## Crystals of space group Fmm2 that contain phosphorus compared by lattice parameter a and density

The table lists the lattice parameter a and density of 17 crystals of space group Fmm2 that contain phosphorus, all calculated with PBEsol in VASP.

```
crystal        a (Å)  density (g/cm³)
In2B2SbP3       6.59             5.06
Al3InAs2P2      8.01             3.71
Al4P2TeSe       6.23             3.76
In2CdSnAs2P2    8.47             5.24
Al2GaIn5Sb2P6   8.29             4.62
Ga6Cu2As3PTe4   8.17             5.59
Sc2B2SbP3       6.40             3.73
Cs2Ni3P2I2      6.30             4.92
Mg6SbAs2P       8.68             3.06
Rb2Hf2Au2PN3    6.96             6.70
Ga2In2As3P      8.19             5.26
AlGaAsP         7.86             3.91
Rb2Ti2Au2PN3    6.51             5.17
Rb2Zr2Au2PN3    7.06             5.46
In8AsP7         8.35             4.88
AlIn3Sb2P2      8.58             4.96
Al2Ga2As3P      7.94             4.21
```

Of the crystals in the table, Mg6SbAs2P has the largest lattice parameter a, at 8.68 Å, while Al4P2TeSe has the smallest, at 6.23 Å. Knowing the density of one of these crystals tells us little about its lattice parameter a. If we separate the 8 crystals that contain arsenic from the rest, their mean lattice parameter a is 8.21 Å, compared with 6.99 Å for the rest.